# Formation energy, effective hole mass and effective electron mass in a set of crystals of space group Immm

Here are 12 crystals of space group Immm. The columns show formation energy, effective hole mass and effective electron mass. These are calculated values. The method is r2SCAN, and the program is VASP.

```json
[
  {"crystal": "Sc2TeS2", "formation energy (eV/atom)": -1.938, "hole mass (mₑ)": 0.3, "electron mass (mₑ)": 0.71},
  {"crystal": "MgZn3Cl8", "formation energy (eV/atom)": -1.485, "hole mass (mₑ)": 1.5, "electron mass (mₑ)": 0.39},
  {"crystal": "SiGeSn2O8", "formation energy (eV/atom)": -2.047, "hole mass (mₑ)": 1.4, "electron mass (mₑ)": 0.26},
  {"crystal": "TaNb3Al4O16", "formation energy (eV/atom)": -3.111, "hole mass (mₑ)": 1.6, "electron mass (mₑ)": 0.95},
  {"crystal": "ZrGe3O8", "formation energy (eV/atom)": -2.241, "hole mass (mₑ)": 1.6, "electron mass (mₑ)": 0.29},
  {"crystal": "HfSi2GeO8", "formation energy (eV/atom)": -2.750, "hole mass (mₑ)": 1.5, "electron mass (mₑ)": 0.40},
  {"crystal": "CaS2", "formation energy (eV/atom)": -1.488, "hole mass (mₑ)": 0.5, "electron mass (mₑ)": 0.34},
  {"crystal": "Zr2HfSiO8", "formation energy (eV/atom)": -3.449, "hole mass (mₑ)": 1.7, "electron mass (mₑ)": 0.92},
  {"crystal": "Zr3SiO8", "formation energy (eV/atom)": -3.413, "hole mass (mₑ)": 1.7, "electron mass (mₑ)": 1.32},
  {"crystal": "RbO", "formation energy (eV/atom)": -1.167, "hole mass (mₑ)": 2.7, "electron mass (mₑ)": 0.68},
  {"crystal": "LuTaO4", "formation energy (eV/atom)": -3.472, "hole mass (mₑ)": 1.0, "electron mass (mₑ)": 1.64},
  {"crystal": "TiSi3O8", "formation energy (eV/atom)": -2.953, "hole mass (mₑ)": 1.4, "electron mass (mₑ)": 1.62}
]
```

The top value of the formation energy belongs to RbO: −1.167 eV/atom. The bottom value belongs to LuTaO4: −3.472 eV/atom. There is an inverse trend here. Where the effective electron mass is larger, the formation energy is mostly lower. An exception is RbO compared with SiGeSn2O8. Its effective electron mass is larger: 0.68 mₑ versus 0.26 mₑ. Its formation energy is higher: −1.167 eV/atom versus −2.047 eV/atom. Split the table into two groups. The 9 crystals that contain oxygen have a mean formation energy of −2.734 eV/atom. The rest average −1.637 eV/atom.